For 11 crystals that contain barium, the table reports the transverse speed of sound and elastic constant C12 as calculated with SevenNet-l3i5 in SevenNet.

| crystal | transverse speed of sound (km/s) | C12 (GPa) |
|---|---|---|
| Ba2Sr2P2O (I4/mmm) | 2.284 | 24.9 |
| BaPbO3 (cubic perovskite) | 2.765 | 55.0 |
| BaSc4Si3 (P4/mmm) | 2.784 | 49.0 |
| BaSrTi2S6 (P4/mmm) | 2.887 | 55.8 |
| Ba2TiTaO6 (Fm-3m) | 3.306 | 93.7 |
| Ba2SrHf3O9 (P4/mmm) | 3.508 | 82.0 |
| Ba2SrHf3O9 (P-3m1) | 3.509 | 92.2 |
| Ba2TiRuO6 (Fm-3m) | 3.601 | 104.7 |
| Ba2TiNbO6 (Fm-3m) | 3.614 | 100.2 |
| Ba2NbFeO6 (P4/mmm) | 3.650 | 94.1 |
| Ba2ZrTiO6 (Fm-3m) | 3.913 | 94.8 |

Of all entries, Ba2ZrTiO6 has the highest transverse speed of sound (3.913 km/s) and Ba2Sr2P2O the lowest transverse speed of sound (2.284 km/s). Crystals with a higher transverse speed of sound tend to have a higher elastic constant C12 as well, though not in every case. Ba2NbFeO6 runs against this trend. Its transverse speed of sound is higher than that of Ba2TiRuO6 (3.650 km/s against 3.601 km/s), yet its elastic constant C12 is lower (94.1 GPa against 104.7 GPa).